Point defects in crystals that contain tungsten: outward shift of the neighbours, maximum shift of a host atom and density of states near the Fermi level

For 13 point defects in crystals that contain tungsten, the outward shift of the neighbours, maximum shift of a host atom and density of states near the Fermi level were calculated with PBE in VASP. The values are given below.

```
crystal     crystal structure                                                     defect  mean outward shift of neighbours (Å)  max. shift of a host atom (Å)  DOS within 0.4 eV of the Fermi level (states/eV per atom)
W3Mo5                    Pmmm                 Mo vacancy (site 1 of 4), cell of 31 atoms                                   0.0                           0.03                                                        0.6
Ta2W                   P4/mmm          W-on-Ta antisite (next to 8 Ta), cell of 24 atoms                                   0.0                           0.03                                                        0.9
WMo3N4                  P-6m2         N vacancy (next to 3 Mo and 3 W), cell of 31 atoms                                   0.0                           0.03                                                        0.4
WMoN2                    P3m1                  N vacancy (site 2 of 4), cell of 31 atoms                                   0.0                           0.07                                                        0.4
NbW2                   I4/mmm                                W vacancy, cell of 26 atoms                                  −0.1                           0.07                                                        0.6
W2MoSi6                  C2/m                                W vacancy, cell of 26 atoms                                  −0.1                           0.08                                                        0.2
NbWSi4                   C2/m                         Si-on-W antisite, cell of 36 atoms                                   0.1                           0.10                                                        0.2
TiAl6W                   C2/m  Al vacancy (next to 8 Al, 2 Ti and 2 W), cell of 23 atoms                                   0.0                           0.11                                                        0.4
TaWCN                    Pmm2                                W vacancy, cell of 31 atoms                                   0.1                           0.14                                                        0.3
W2SiGeO8                 Pmmm           Ge-on-W antisite (site 1 of 2), cell of 36 atoms                                  −0.1                           0.15                                                        0.2
WMo3Si4Ge4               P4mm  Ge vacancy (next to 5 Ge, 4 Mo and 1 W), cell of 23 atoms                                  −0.1                           0.19                                                        0.4
AgW3                     P2/m                               Ag vacancy, cell of 23 atoms                                  −0.1                           0.21                                                        0.7
W3MoN4                   P3m1                               Mo vacancy, cell of 31 atoms                                   0.1                           0.24                                                        0.6
```

In this set, the density of states near the Fermi level and the maximum shift of a host atom appear unrelated.